Crystals that contain tin: calculated density of states near the Fermi level, product of resistivity and mean free path, elastic constant C33 and elastic constant C12

This table collects calculated density of states near the Fermi level, product of resistivity and mean free path, elastic constant C33 and elastic constant C12 for 6 crystals that contain tin, obtained with PBEsol in the unnamed code.

| crystal | DOS within 0.2 eV of the Fermi level (states/eV per atom) | resistivity × mean free path (×10⁻¹⁶ Ω m²) | C33 (GPa) | C12 (GPa) |
|---|---|---|---|---|
| Y3Mg2Sn (P-3m1) | 0.741 | 26.0 | 121.39 | 34.0 |
| AgAuPd2Sn2 (P-3m1) | 0.280 | 14.2 | 204.25 | 130.0 |
| InAu2Sn (P-6m2) | 0.311 | 12.3 | 155.81 | 86.6 |
| CuAgSn2 (P-3m1) | 0.337 | 10.3 | 135.91 | 73.2 |
| InAg2Sn (P4/mmm) | 0.342 | 9.2 | 106.73 | 63.0 |
| Cu2AuSn (P3m1) | 0.350 | 8.2 | 143.91 | 105.2 |

The density of states near the Fermi level ranges from 0.280 states/eV per atom for AgAuPd2Sn2 to 0.741 states/eV per atom for Y3Mg2Sn. Most crystals with a higher density of states near the Fermi level show a lower elastic constant C33. Compared with InAg2Sn, Y3Mg2Sn goes against the tendency. Its density of states near the Fermi level is higher (0.741 states/eV per atom against 0.342 states/eV per atom), but its elastic constant C33 is higher (121.39 GPa against 106.73 GPa). The 3 crystals that contain gold have a mean density of states near the Fermi level of 0.314 states/eV per atom. The others have a mean density of states near the Fermi level of 0.473 states/eV per atom.